The following table gives estimated Vickers hardness and elastic constant C44 for 17 crystals that contain indium. These are calculated values, obtained with UPET at the PET-MAD-S 1.6 level.

```
crystal,estimated Vickers hardness (GPa),C44 (GPa)
AlGaIn4Sb6 (P3m1),3.4,18
In2SbP (P3m1),3.5,19
In8Sb3As2P3 (P3m1),3.7,21
In2SbP (R3m),3.5,21
Al3Ga2InSb6 (P31m),4.1,22
GaIn2Sb2P (P3m1),3.8,23
Al3In2As3P2 (R3m),5.4,31
GaInB2Sb2P2 (P3m1),7.5,33
In2AsP (I-42d),4.1,37
GaIn2As3 (I-4m2),4.5,40
InBP2 (P3m1),7.3,43
Al3In3PN5 (P3m1),8.6,44
InBAsP (P-4m2),7.2,57
InN (zinc blende),8.0,83
GaIn2N3 (I-4m2),10.4,100
AlIn2N3 (I-4m2),11.6,108
Ga2InN3 (I-4m2),13.0,120
```

The highest estimated Vickers hardness belongs to Ga2InN3 (13.0 GPa) and the lowest to AlGaIn4Sb6 (3.4 GPa). A higher estimated Vickers hardness tends to go with a higher elastic constant C44, although not in every case. Al3In2As3P2 and In2AsP are an exception: the estimated Vickers hardness of Al3In2As3P2 is higher (5.4 GPa against 4.1 GPa), but its elastic constant C44 of 31 GPa is lower than that of In2AsP (37 GPa). Averaged over the 5 crystals that contain nitrogen, the estimated Vickers hardness is 10.3 GPa. For the others the mean is 4.8 GPa.